Calculated mean nearest-neighbour distance and density for crystals of space group Pmmm that contain indium

Below you find the mean nearest-neighbour distance and density for 10 crystals of space group Pmmm that contain indium. The numbers are calculated values. We used r2SCAN in VASP. The mean atomic mass is not a calculated result. It follows from the formula.

| crystal | mean nearest-neighbour distance (Å) | density (g/cm³) | mean atomic mass (u) |
|---|---|---|---|
| Sc2GaInN4 | 2.20 | 6.1 | 41.3 |
| Na3InO2 | 2.25 | 3.5 | 36.0 |
| Al3InN4 | 2.05 | 5.5 | 31.5 |
| InCuAu2 | 2.85 | 13.9 | 143.1 |
| Nb12Al3In | 2.62 | 7.7 | 81.9 |
| InNiCuPd | 2.66 | 10.1 | 85.9 |
| YAl2InN4 | 2.23 | 5.7 | 39.2 |
| In3Ag12Au | 2.92 | 10.5 | 114.7 |
| Na3InSe2 | 2.77 | 3.0 | 57.0 |
| Sc3InN4 | 2.26 | 5.4 | 38.2 |

The density spans a range from 3.0 g/cm³ for Na3InSe2 to 13.9 g/cm³ for InCuAu2. Compare the density with the mean atomic mass. On the whole, a higher density comes with a higher mean atomic mass. Al3InN4 and Na3InSe2 break the pattern. Al3InN4 has the higher density, at 5.5 g/cm³ against 3.0 g/cm³. Its mean atomic mass, 31.5 u, is lower than the 57.0 u of Na3InSe2. Look at the volume per atom: 31.393 Å³ for Na3InSe2 and 9.455 Å³ for Al3InN4. The atoms of Na3InSe2 are heavier, but they are spread over more room. Since density is mean atomic mass divided by volume per atom, Na3InSe2 comes out less dense.